This table contains calculated values of transverse speed of sound and elastic constant C12 for 14 crystals of space group I4_1/amd that contain oxygen. All calculations were done in Quantum ESPRESSO using PBEsol.

| crystal | transverse speed of sound (km/s) | C12 (GPa) |
|---|---|---|
| TiO2 | 3.86 | 155.75 |
| LiInO2 | 3.12 | 120.74 |
| LiAlO2 | 6.15 | 119.54 |
| LiGaO2 | 4.22 | 107.38 |
| HfO2 | 2.40 | 103.94 |
| ScSbO4 | 2.79 | 89.23 |
| YTaO4 | 2.59 | 73.53 |
| ZrSiO4 | 4.68 | 67.64 |
| ScAsO4 | 4.05 | 60.77 |
| YVO4 | 3.43 | 50.50 |
| ScPO4 | 4.77 | 43.81 |
| YAsO4 | 3.42 | 43.46 |
| ScNO4 | 4.16 | 37.00 |
| ZrCO4 | 4.74 | 28.76 |

Comparing the transverse speed of sound with the elastic constant C12 for these crystals gives no clear relation.